The table holds calculated band gaps. It covers 8 crystals of three elements. The calculations used LAK in VASP. The geometries come from an earlier relaxation with r2SCAN+D3(BJ). Unlike the other columns, the mean atomic mass follows from the formula.

```
crystal  structure  mean atomic mass (u)  band gap (eV)
Ti4SeS7       P3m1                 41.24           0.00
SrPbH4      P4/nmm                 49.81           1.30
Sn4SeS7       P3m1                 64.85           1.26
HfTiSe4       P2/m                 90.37           0.22
SrPbBr4     P4/nmm                102.41           3.06
NbW3Se8       Pmm2                106.35           0.00
Nb4Te7S       P3m1                108.07           0.00
BiIO        P4/nmm                117.29           2.11
```

In this table the band gap and the mean atomic mass show no clear relation. Crystals that contain selenium: 4 entries, mean band gap 0.37 eV. All others: mean band gap 1.62 eV.